### Crystals of three elements and their computed net spin moment per atom and volume per atom

We calculated net spin moment per atom and volume per atom for 10 crystals of three elements. The method was PBE+U, and the program was VASP. The mean atomic mass comes directly from the formula, not from the calculations.

| crystal | structure | net moment per atom (μB) | volume per atom (Å³) | mean atomic mass (u) |
|---|---|---|---|---|
| EuY2S4 | I-42d | 1.000 | 21.9 | 65.43 |
| Gd3Cd8Ir4 | Fm-3m | 1.478 | 20.9 | 142.66 |
| Ni2OF2 | P4_2/nmc | 0.000 | 17.4 | 34.28 |
| Ba4Mn3F14 | P-62m | 0.238 | 16.5 | 46.67 |
| SrMn2F10 | Pc | 0.462 | 16.4 | 29.81 |
| Mn2SbO4 | P-1 | 0.714 | 15.5 | 42.23 |
| Rb2V8O17 | C2/m | 0.296 | 13.7 | 31.50 |
| CrCu8O6 | P6_3cm | 0.134 | 12.8 | 43.76 |
| CrNi5O8 | R-3m | 0.714 | 10.4 | 33.82 |
| LiFeO2 | Fd-3m | 1.250 | 9.4 | 23.70 |

The mean atomic mass and the net spin moment per atom show no clear relation in this table. The largest net spin moment per atom belongs to Gd3Cd8Ir4. The smallest belongs to Ni2OF2.